## Computed band gaps of selected crystals of space group Cm

Listed here are the band gaps of 8 crystals of space group Cm, as obtained from WC calculations run in ABINIT 10.8.3. Structural relaxation was done beforehand, with r2SCAN. The mean atomic mass is given by the formula of each crystal and was not computed.

| crystal | band gap (eV) | mean atomic mass (u) |
|---|---|---|
| W3MoSi7Ge | 0.000 | 76.4 |
| TaW3Si7Ge | 0.000 | 83.5 |
| Si3Ge2SnC2 | 0.000 | 46.5 |
| Ta2Nb2WMoC3N3 | 0.000 | 75.5 |
| Pb2TeSe | 0.222 | 155.2 |
| Pb2SeS | 0.293 | 131.4 |
| Pb6TeSe3S2 | 0.301 | 139.3 |
| Pb6Te2Se3S | 0.339 | 147.3 |

In most cases, the crystals with a larger band gap are also those with a higher mean atomic mass. One exception is Pb6TeSe3S2. Its band gap is larger than that of Pb2TeSe (0.301 eV against 0.222 eV), and still its mean atomic mass, at 139.3 u, is lower than that of Pb2TeSe, at 155.2 u. Averaged over the 4 crystals that contain lead, the band gap is 0.289 eV. The remaining crystals give a mean of 0.000 eV.